Calculated mean nearest-neighbour distance and formation energy across crystals of three elements

We compute the mean nearest-neighbour distance and formation energy of 11 crystals of three elements with PBE, using GPAW, and collect the results in the table. The formula alone fixes the mean atomic mass, so the calculations do not affect it.

```
crystal    structure  mean nearest-neighbour distance (Å)  mean atomic mass (u)  formation energy (eV/atom)
HfTiGe2         Pmmn                                2.670                 92.90                     -0.4585
ZrGe2N4          R3m                                1.996                 41.79                     -0.2972
Al2NiRu       P4/mmm                                2.562                 53.43                     -0.6765
Nb2AlGa5        Cmmm                                2.705                 70.18                     -0.3207
Ta3Nb3Al4       Amm2                                2.606                 92.95                     -0.2287
BaPSe3        P2_1/c                                2.439                 81.04                     -1.0266
TiTaGe2         Amm2                                2.730                 93.52                     -0.2966
MoGeO4          Cmmm                                1.937                 38.76                     -1.6715
Al4CuRu       P4/mmm                                2.544                 45.42                     -0.2761
Cd4CuAg7       P-3m1                                2.785                105.69                      0.0333
AlIn2Bi3        P3m1                                2.867                147.26                      0.0241
```

The mean nearest-neighbour distance reaches its maximum for AlIn2Bi3 (2.867 Å) and its minimum for MoGeO4 (1.937 Å). Where the mean atomic mass is higher, the mean nearest-neighbour distance is usually larger too. One exception involves Ta3Nb3Al4 and Nb2AlGa5. The mean atomic mass of Ta3Nb3Al4 is higher (92.95 u against 70.18 u), but its mean nearest-neighbour distance is smaller (2.606 Å against 2.705 Å).